### Table of degree of spin polarisation near the Fermi level and net spin moment per atom for crystals of space group P4/mmm

The values of degree of spin polarisation near the Fermi level and net spin moment per atom in this table are calculated, not measured. They come from WC runs in FLEUR MaX-R8.1 for 7 crystals of space group P4/mmm. All calculations start from structures that had been relaxed with PBEsol. Mean atomic masses are taken from the formulas.

| crystal | mean atomic mass (u) | degree of spin polarisation (%) | net moment per atom (μB) |
|---|---|---|---|
| CuAg2Rh | 96 | 27 | 0.103 |
| HfVCu2O4 | 53 | 34 | 0.292 |
| TiMoTe4 | 109 | 4 | 0.393 |
| Mn6ZnAlC2 | 45 | 39 | 0.919 |
| Mn6ZnGaC2 | 49 | 42 | 0.938 |
| Mn6ZnInC2 | 53 | 42 | 0.974 |
| FeNiPt2 | 126 | 54 | 1.165 |

In this table, the net spin moment per atom tends to be larger where the degree of spin polarisation near the Fermi level is higher. CuAg2Rh has a higher degree of spin polarisation near the Fermi level than TiMoTe4, at 27 % against 4 %. Yet its net spin moment per atom is smaller, at 0.103 μB against 0.393 μB. FeNiPt2 has the highest degree of spin polarisation near the Fermi level in the table, at 54 %. TiMoTe4 has the lowest, at 4 %.